### Maximum gap near the Fermi level and maximum atomic spin moment for a set of point defects in crystals that contain oxygen

This table contains calculated values of maximum gap near the Fermi level and maximum atomic spin moment for 6 point defects in crystals that contain oxygen. All calculations were done in CP2K using PBEsol. Before the calculations, the structures were relaxed using PBE.

| crystal | crystal structure | defect | max. gap near the Fermi level (eV) | max. spin moment of an atom (μB) |
|---|---|---|---|---|
| ZrHfO4 | C2/m | 25% Sb | 2.1 | 0.48 |
| Mg2GeSnO6 | R3 | In-doped, cell of 40 atoms | 2.2 | 0.18 |
| ScBiO3 | R3c | Fe-doped, cell of 30 atoms | 1.4 | 4.13 |
| SiGeN2O | P2_1 | Sb-doped, cell of 30 atoms | 1.3 | 0.44 |
| Al2O3 | Pnnm | 8.33% P | 0.8 | 0.86 |
| HfO2 | P4_2/nmc | La-doped, +0.75% biaxial strain in the (001) plane, cell of 24 atoms | 4.5 | 0.13 |

The maximum atomic spin moment and the maximum gap near the Fermi level tend to change in opposite directions: crystals with a larger maximum atomic spin moment mostly have a smaller maximum gap near the Fermi level. ZrHfO4 with 25% Sb has a larger maximum atomic spin moment than Sb-doped SiGeN2O (0.48 μB against 0.44 μB), but its maximum gap near the Fermi level is larger (2.1 eV against 1.3 eV). The maximum atomic spin moment is largest for Fe-doped ScBiO3 (4.13 μB) and smallest for La-doped HfO2 (0.13 μB).